The following table holds mean nearest-neighbour distance, density and band gap of 8 crystals of space group P-4m2, as computed with rev-vdW-DF2 in VASP 6.6.1.

| crystal | mean nearest-neighbour distance (Å) | density (g/cm³) | band gap (eV) |
|---|---|---|---|
| Fe3CoTe4 | 2.528 | 7.19 | 0.000 |
| YZnTlC2 | 2.401 | 6.73 | 0.000 |
| FeNiSe2 | 2.342 | 6.30 | 0.000 |
| GaIn3As2P2 | 2.545 | 4.97 | 0.000 |
| MgAu2F12 | 1.963 | 4.61 | 1.263 |
| GaInP2 | 2.436 | 4.42 | 0.743 |
| MgAg2F12 | 1.948 | 3.47 | 0.651 |
| MgCu2F12 | 1.834 | 3.19 | 0.166 |

Down one group of the periodic table the band gap increases step by step: MgCu2F12 0.166 eV, MgAg2F12 0.651 eV, MgAu2F12 1.263 eV. We see a general tendency for a higher density to go with a smaller band gap. Compare MgAu2F12 with MgCu2F12: the density of MgAu2F12 is higher (4.61 g/cm³ against 3.19 g/cm³), and still its band gap is larger, at 1.263 eV against 0.166 eV. Averaged over the 3 crystals that contain fluorine, the band gap is 0.693 eV, against 0.149 eV for the rest.